The outward shift of the neighbours and maximum shift of a host atom of point defects in crystals that contain aluminium

Using UPET at the PET-OMat-S level, we calculated the outward shift of the neighbours and maximum shift of a host atom of 10 point defects in crystals that contain aluminium. The table summarizes the results.

```json
[
  {"crystal": "GaAl3N4", "crystal structure": "P3m1", "defect": "Ga-on-Al antisite (site 1 of 3), +3% biaxial strain in the (0001) plane, cell of 32 atoms", "mean outward shift of neighbours (Å)": 0.050, "max. shift of a host atom (Å)": 0.06},
  {"crystal": "Ti3NbAl2C2", "crystal structure": "P3m1", "defect": "C vacancy (next to 6 Ti), cell of 31 atoms", "mean outward shift of neighbours (Å)": 0.058, "max. shift of a host atom (Å)": 0.06},
  {"crystal": "Al2GaInO6", "crystal structure": "R3", "defect": "Al-on-Ga antisite, cell of 40 atoms", "mean outward shift of neighbours (Å)": -0.057, "max. shift of a host atom (Å)": 0.07},
  {"crystal": "AlGa3O6", "crystal structure": "Cm", "defect": "Ga-on-Al antisite, cell of 40 atoms", "mean outward shift of neighbours (Å)": 0.066, "max. shift of a host atom (Å)": 0.08},
  {"crystal": "LaAlO3", "crystal structure": "R-3c", "defect": "O vacancy, cell of 39 atoms", "mean outward shift of neighbours (Å)": 0.014, "max. shift of a host atom (Å)": 0.11},
  {"crystal": "Sc3Al2InN6", "crystal structure": "P4mm", "defect": "Al-on-In antisite, cell of 48 atoms", "mean outward shift of neighbours (Å)": -0.112, "max. shift of a host atom (Å)": 0.15},
  {"crystal": "Ti4Al11Ni", "crystal structure": "P4mm", "defect": "Ti vacancy (site 3 of 4), cell of 31 atoms", "mean outward shift of neighbours (Å)": -0.086, "max. shift of a host atom (Å)": 0.18},
  {"crystal": "AlGaInP3", "crystal structure": "P3m1", "defect": "P-on-Al antisite, cell of 24 atoms", "mean outward shift of neighbours (Å)": -0.009, "max. shift of a host atom (Å)": 0.18},
  {"crystal": "Al2Ga2AsP3", "crystal structure": "Amm2", "defect": "As vacancy, cell of 31 atoms", "mean outward shift of neighbours (Å)": -0.188, "max. shift of a host atom (Å)": 0.22},
  {"crystal": "Al5GaAs6", "crystal structure": "Pmm2", "defect": "As vacancy (site 2 of 4), cell of 23 atoms", "mean outward shift of neighbours (Å)": -0.199, "max. shift of a host atom (Å)": 0.35}
]
```

Crystals with a larger outward shift of the neighbours tend to have a smaller maximum shift of a host atom. Compared with the Ga-on-Al antisite in GaAl3N4, the Ga-on-Al antisite in AlGa3O6 has a larger outward shift of the neighbours, 0.066 Å against 0.050 Å, and nevertheless a larger maximum shift of a host atom, 0.08 Å against 0.06 Å. The O vacancy in LaAlO3 and the Al-on-Ga antisite in Al2GaInO6 break the trend as well: the outward shift of the neighbours of the O vacancy in LaAlO3 is larger (0.014 Å against −0.057 Å), while its maximum shift of a host atom is larger (0.11 Å against 0.07 Å).